# Crystals that contain aluminium and their calculated minimum direct gaps

The table below lists the minimum direct gaps of 16 crystals that contain aluminium, calculated with PBEsol in CP2K. Only the mean atomic mass is taken directly from the formula rather than from the calculations.

| crystal | structure | mean atomic mass (u) | minimum direct gap (eV) |
|---|---|---|---|
| GaAlSb2 | R3m | 85 | 0.2 |
| AlIn3As2P2 | Cm | 73 | 0.5 |
| Y5AlN6 | P-6m2 | 46 | 1.0 |
| Al2B3As5 | R3m | 46 | 0.6 |
| AlGaInN3 | Cm | 42 | 1.2 |
| AlAgO2 | R-3m | 42 | 2.9 |
| Y2AlGa2N5 | R-3m | 41 | 1.4 |
| ScAlAsN | P3m1 | 40 | 1.6 |
| LuAl3O6 | R3 | 35 | 5.0 |
| SrZrAl2O6 | R32 | 33 | 3.7 |
| YAlO3 | Imma | 33 | 4.4 |
| GaAlN2 | Pmn2_1 | 31 | 2.8 |
| Sc4AlGaN6 | C2/m | 30 | 1.5 |
| AlCoO3 | R-3 | 27 | 1.2 |
| Al2SiO5 | Cmcm | 20 | 5.6 |
| AlBN2 | C2 | 16 | 2.6 |

Crystals with a larger minimum direct gap tend to have a lower mean atomic mass. One departure from the trend involves AlAgO2 and AlCoO3: AlAgO2 has the larger minimum direct gap of the two (2.9 eV versus 1.2 eV) but the higher mean atomic mass (42 u versus 27 u). Among the crystals considered, Al2SiO5 has the largest minimum direct gap (5.6 eV) and GaAlSb2 the smallest (0.2 eV). These results do not imply that all of the crystals can be prepared. Calculations of this kind are silent on that question, and some of the structures are hypothetical.